# Calculated band gaps across crystals of space group C2/m that contain germanium

Calculations with PBEsol in Quantum ESPRESSO supply the band gaps of 7 crystals of space group C2/m that contain germanium, which the following table sets side by side. We take the structures as relaxed with PBE and do not relax them again. The mean atomic mass does not come from the calculations. It follows directly from the chemical formula.

```
crystal     band gap (eV)  mean atomic mass (u)
MgGeO3               2.28                    29
SiGe3O8              1.87                    31
Si5Ge                0.47                    36
GeSn3O8              0.55                    46
SiGe                 0.45                    50
W3MoSi6Ge2           0.00                    80
TaW3Si6Ge2           0.00                    87
```

The table shows an opposing tendency: a larger band gap usually goes with a lower mean atomic mass. With a band gap of 0.55 eV, GeSn3O8 outranks Si5Ge at 0.47 eV. Its mean atomic mass, however, comes out higher: 46 u for GeSn3O8 against 36 u for Si5Ge. Among the crystals, 3 contain oxygen. Their mean band gap is 1.57 eV, against 0.23 eV for all the others.